### Density, band gap and volume per atom computed for crystals that contain gallium

Calculations with r2SCAN+D3(BJ) in VASP gave the density, band gap and volume per atom of the 11 crystals that contain gallium listed here.

| crystal | density (g/cm³) | band gap (eV) | volume per atom (Å³) |
|---|---|---|---|
| GaIn5Te3Se3 (Cm) | 5.47 | 0.76 | 31.958 |
| GaTe (P-6m2) | 5.39 | 0.72 | 30.374 |
| GaAlSb2 (P-4m2) | 4.91 | 0.75 | 28.788 |
| GaSbTe2Se (R3m) | 6.21 | 0.00 | 28.116 |
| Ga3Sb2P (Imm2) | 5.29 | 0.53 | 25.310 |
| GaInS2 (C2/m) | 4.32 | 1.58 | 23.887 |
| AlGa4As4P (I-4m2) | 4.81 | 1.51 | 21.966 |
| AgGaS2 (R3m) | 5.36 | 1.04 | 18.710 |
| Ga3PN2 (Amm2) | 5.28 | 0.00 | 14.064 |
| GaB5AsN5 (P1) | 3.04 | 0.00 | 12.233 |
| GaB3N4 (Imm2) | 3.15 | 1.93 | 10.429 |

No crystal in the table exceeded GaIn5Te3Se3 in volume per atom, which came to 31.958 Å³, and none fell below GaB3N4, at 10.429 Å³. Crystals with a higher density tended to have a larger volume per atom as well. Not every crystal followed this tendency. AgGaS2, with a density of 5.36 g/cm³, had a higher density than GaAlSb2 (4.91 g/cm³), yet its volume per atom of 18.710 Å³ was smaller than the 28.788 Å³ of GaAlSb2. Ga3PN2 and GaInS2 likewise did not follow the tendency: with 5.28 g/cm³ against 4.32 g/cm³, Ga3PN2 had the higher density, while its volume per atom was smaller, at 14.064 Å³ against 23.887 Å³ for GaInS2. The relation used was that density equals mean atomic mass over volume per atom. For masses in u and volumes in Å³, this ratio was multiplied by 1.6605 to obtain g/cm³. A mean volume per atom of 12.242 Å³ was found for the 3 crystals that contain nitrogen, compared with 26.139 Å³ for the remainder. For Ga3Sb2P the density came to 5.29 g/cm³ and for Ga3PN2 to 5.28 g/cm³, almost the same, yet the volume per atom was 25.310 Å³ for Ga3Sb2P and 14.064 Å³ for Ga3PN2.